Band gap and density for a set of crystals of space group Cmcm that contain bismuth

The table below lists the band gap and density of 6 crystals of space group Cmcm that contain bismuth, which we calculate with r2SCAN in VASP.

<table>
<tr><th>crystal</th><th>band gap (eV)</th><th>density (g/cm³)</th></tr>
<tr><td>SrBi2</td><td>0.00</td><td>8.209</td></tr>
<tr><td>CaBi2</td><td>0.00</td><td>8.106</td></tr>
<tr><td>SrBi</td><td>0.00</td><td>6.610</td></tr>
<tr><td>BiPO4</td><td>4.34</td><td>6.290</td></tr>
<tr><td>BiPSe4</td><td>0.60</td><td>4.950</td></tr>
<tr><td>BiPS4</td><td>1.52</td><td>3.892</td></tr>
</table>

Where the band gap is larger, the density is mostly lower. Compared with BiPSe4, BiPO4 has a larger band gap, 4.34 eV against 0.60 eV, but a density that is higher, 6.290 g/cm³ against 4.950 g/cm³. Of the crystals in the table, 3 contain phosphorus. Their mean band gap is 2.15 eV, that of the others 0.00 eV.